Table of maximum zone-centre phonon frequency without LO shift and basal-plane thermal expansion coefficient at 300 K for crystals of space group P3m1

The table holds calculated maximum zone-centre phonon frequency without LO shift and basal-plane thermal expansion coefficient at 300 K. It covers 14 crystals of space group P3m1. The method is PET-OMAD-S, and the program is UPET 0.3.1.

\begin{tabular}{lrr}
\hline
crystal & max. phonon at Γ, no LO shift (cm⁻¹) & basal-plane thermal expansion coefficient at 300 K (×10⁻⁶/K) \\
\hline
ZnCdO2 & 531.9 & 3.1 \\
ZnBeS2 & 569.1 & 5.8 \\
SiSn & 434.9 & 3.0 \\
Si5Sn & 473.6 & 2.0 \\
BaAlGeH & 1229.0 & 9.0 \\
In2AsP & 297.0 & 4.6 \\
TiSi3C4 & 854.9 & 1.9 \\
ZnBeCdTe3 & 466.7 & -0.2 \\
AlGa3P4 & 433.8 & 5.7 \\
GaInBP3 & 705.4 & 7.0 \\
Al2GaSb3 & 321.6 & 4.2 \\
MgZnTe2 & 261.3 & 14.1 \\
Al4Sb3As & 344.3 & 6.9 \\
MgBeSe2 & 498.2 & 2.3 \\
\hline
\end{tabular}

The maximum zone-centre phonon frequency without LO shift ranges from 261.3 cm⁻¹ for MgZnTe2 to 1229.0 cm⁻¹ for BaAlGeH. The maximum zone-centre phonon frequencies without LO shift and the basal-plane thermal expansion coefficients at 300 K in this table are not clearly related. The data do not establish that all of these crystals can be made. A number of them have only been calculated.